For 18 point defects in crystals that contain gallium, the change in volume per atom, distance to the site's neighbours and maximum gap near the Fermi level were calculated in the unnamed plane-wave code with PBEsol, and the table collects the results.

```
crystal     crystal structure                                                             defect  change in volume (%)  mean distance to neighbours (Å)  max. gap near the Fermi level (eV)
Ga3InO6                    Cm                                                           16.7% Si                  −1.3                             1.83                               1.500
AlGa2InO6                  R3                                         Si-doped, cell of 40 atoms                   0.1                             1.86                               2.489
YGaO3                  P6_3cm                                         Al-doped, cell of 30 atoms                  −0.8                             1.90                               3.140
GaN                  wurtzite                                                           4.17% Re                   0.8                             2.01                               1.981
AlGa3O6                    Cm                                         In-doped, cell of 30 atoms                   2.4                             2.01                               2.363
Sc3Ga2InN6               P3m1                                          O-doped, cell of 48 atoms                   0.1                             2.25                               1.022
Ga5AsP4                    Cm                                         Ge-doped, cell of 30 atoms                   0.4                             2.39                               1.140
Ga5As4P                    Cm                                         Ge-doped, cell of 50 atoms                   0.0                             2.40                               0.636
GaIn3P4                  Amm2                                         Al-doped, cell of 32 atoms                   0.0                             2.41                               0.689
Al2Ga4P5N                  C2                                         Pb-doped, cell of 36 atoms                   2.5                             2.43                               0.311
Ga2AsP                  P-4m2                                                           6.25% Ge                   0.9                             2.44                               0.724
AlGaInP3                 P3m1                                         Mg-doped, cell of 24 atoms                   1.0                             2.49                               1.075
Al4Ga3P7                  R3m                                         Cd-doped, cell of 42 atoms                   0.9                             2.50                               1.114
Ga3AsP2                Cmc2_1                                         Cd-doped, cell of 24 atoms                   1.5                             2.50                               0.826
Ga3AlAs4                P-4m2  Ge-doped, +1% biaxial strain in the (001) plane, cell of 32 atoms                   0.4                             2.51                               0.329
Zn3Ga2Se6                  R3                                         Sb-doped, cell of 33 atoms                   1.3                             2.57                               0.585
GaAs                 wurtzite                                         Sc-doped, cell of 48 atoms                   1.1                             2.58                               0.555
Ga2Se3                 I4_1md                                         Sb-doped, cell of 40 atoms                   1.2                             2.63                               1.003
```

For maximum gap near the Fermi level, the extremes were Al-doped YGaO3 at 3.140 eV and Pb-doped Al2Ga4P5N at 0.311 eV. Crystals with a larger maximum gap near the Fermi level mostly had a smaller distance to the site's neighbours. This did not hold for Sb-doped Ga2Se3 and Pb-doped Al2Ga4P5N. Sb-doped Ga2Se3 had a larger maximum gap near the Fermi level (1.003 eV, against 0.311 eV for Pb-doped Al2Ga4P5N), and yet its distance to the site's neighbours was larger: 2.63 Å against 2.43 Å. For the crystals that contain oxygen, 4 in all, the mean maximum gap near the Fermi level came to 2.373 eV. The others averaged 0.856 eV.